Below you'll find mean nearest-neighbour distance and minimum direct gap for 10 films that contain nitrogen. These are calculated values. I used VASP with PBEsol.

```
crystal	crystal structure	film	mean nearest-neighbour distance (Å)	minimum direct gap (eV)
Hf2SN2(11-20)	P6_3/mmc	5.3 Å	2.14	1.51
Y2Sc3N5(100)	C2/m	9.5 Å	2.14	0.38
YScN2(11-20)	–	8 Å, Sc at the surface	2.13	1.21
GaAlN2(11-20)	R-3m	8.8 Å	1.96	0.45
Ta2NbN5(001)	–	10 Å, Nb at the surface	1.95	1.32
YAl2N3(110)	Cmc2_1	10.0 Å	1.92	2.07
AlGa2N3(11-20)	P3m1	6.3 Å	1.86	1.98
MgSiN2(11-20)	P3m1	9.3 Å	1.77	1.71
Si2N2O(010)	Cmc2_1	5.5 Å	1.64	2.77
AlB2N3(100)	I-4m2	5.4 Å	1.50	2.82
```

There is a rough inverse trend. A larger minimum direct gap mostly comes with a smaller mean nearest-neighbour distance. GaAlN2(11-20) and Hf2SN2(11-20) are a counterexample. With 1.51 eV against 0.45 eV, Hf2SN2(11-20) has the larger minimum direct gap. But its mean nearest-neighbour distance is larger: 2.14 Å, against 1.96 Å for GaAlN2(11-20).